# Table of substitution energy and gap between filled and empty levels for selenium-doped crystals that contain sulfur

For 15 selenium-doped crystals that contain sulfur, we calculated the substitution energy and gap between filled and empty levels with PBEsol, using GPAW. The results are collected in the table.

```
crystal     crystal structure                             defect  substitution energy (eV)  gap between filled and empty levels (eV)
Nb2W2MoS10                  –  Se-doped, sheet, cell of 30 atoms                     0.423                                       0.0
Cu3TeS3Cl                 R3m         Se-doped, cell of 32 atoms                     1.440                                       0.0
CdHgTeS                   R3m         Se-doped, cell of 28 atoms                    −0.431                                       0.0
Zn5TeS4                   R3m         Se-doped, cell of 30 atoms                     0.283                                       0.2
Pb2TeS                   R-3m         Se-doped, cell of 28 atoms                     0.026                                       0.3
Zn3CdTeS3                P3m1         Se-doped, cell of 32 atoms                    −0.785                                       0.4
ZnHgS2                     Cm         Se-doped, cell of 36 atoms                     0.111                                       0.5
MgZnCdS3                 P3m1         Se-doped, cell of 24 atoms                     0.319                                       0.5
As4Te3S3                    –  Se-doped, sheet, cell of 20 atoms                    −0.448                                       0.9
CdS               zinc blende         Se-doped, cell of 32 atoms                     0.185                                       1.0
HfS2                        –  Se-doped, sheet, cell of 36 atoms                     0.429                                       1.0
LaCuSO                 P4/nmm         Se-doped, cell of 32 atoms                     0.275                                       1.5
Ga2S3                    P6_1         Se-doped, cell of 30 atoms                     0.240                                       1.7
As2S3                       –  Se-doped, sheet, cell of 20 atoms                     0.154                                       2.1
KHS                    Pmc2_1         Se-doped, cell of 24 atoms                     0.356                                       2.9
```

For these crystals, knowing the gap between filled and empty levels tells you little about the substitution energy. With 1.440 eV, the substitution energy of Se-doped Cu3TeS3Cl is the highest in this table. The substitution energy of Se-doped Zn3CdTeS3, −0.785 eV, is the lowest. The 4 crystals that contain cadmium have a mean substitution energy of −0.178 eV, the others one of 0.299 eV.

The defects are neutral, and their energies are given for atoms exchanged with the pure elements.